Using r2SCAN+rVV10 in VASP 6.6.1, the mean nearest-neighbour distance and density were calculated for 15 crystals that contain rhenium, and these values make up the table below. It should be said that the mean atomic mass does not come from the calculations but simply from the formula of each crystal.

| crystal | mean nearest-neighbour distance (Å) | density (g/cm³) | mean atomic mass (u) |
|---|---|---|---|
| Ta2Re2Te7Se (P3m1) | 2.7158 | 9.07 | 142 |
| ReMo3Te8 (Pmm2) | 2.7046 | 8.04 | 125 |
| ReTe2 (Pa-3) | 2.6850 | 10.62 | 147 |
| ReSnSe2S2 (P3m1) | 2.5433 | 6.74 | 88 |
| ReMo3Se8 (Imm2) | 2.5187 | 7.40 | 92 |
| ReTeS (R3m) | 2.4981 | 9.08 | 115 |
| TaReSe2S2 (P3m1) | 2.4690 | 8.14 | 98 |
| ReSeS (P-3m1) | 2.4298 | 8.71 | 99 |
| ReSnS4 (P2/m) | 2.4174 | 5.92 | 72 |
| ReMo3S8 (Pmm2) | 2.3936 | 5.62 | 61 |
| PdReS4 (Imma) | 2.3840 | 6.04 | 70 |
| ReMo2S6 (Cm) | 2.3821 | 5.86 | 63 |
| ReSnS4 (Pmma) | 2.3079 | 5.92 | 72 |
| Re2S4Cl5 (P1) | 2.1760 | 3.96 | 62 |
| Re2MoO9 (P-3m1) | 1.8736 | 6.34 | 51 |

At 10.62 g/cm³, the density of ReTe2 is the highest in the table, whereas Re2S4Cl5 has the lowest density, with 3.96 g/cm³. In most cases, the crystals with a higher mean atomic mass are also the ones whose density is higher, so the two properties tend to rise together. When ReMo2S6 and Re2MoO9 are compared, the tendency is reversed: ReMo2S6 has the higher mean atomic mass, 63 u against 51 u, yet its density is lower, 5.86 g/cm³ against 6.34 g/cm³. Since the atoms of ReMo2S6 take up more room than those of Re2MoO9 (17.976 Å³ against 13.376 Å³), it ends up less dense despite its heavier atoms. Density being mean atomic mass over volume per atom, this difference in volume accounts for the result. The same kind of deviation also appears for ReMo3Te8 and ReSeS. Although ReMo3Te8 has the higher mean atomic mass, with 125 u compared to 99 u for ReSeS, its density is lower, at 8.04 g/cm³ against 8.71 g/cm³. It may seem surprising that ReMo3Te8 is less dense than ReSeS even though its atoms are heavier. The explanation is that each atom of ReMo3Te8 occupies 25.717 Å³, against 18.898 Å³ for ReSeS, and since density is mean atomic mass over volume per atom, the extra space more than makes up for the heavier atoms.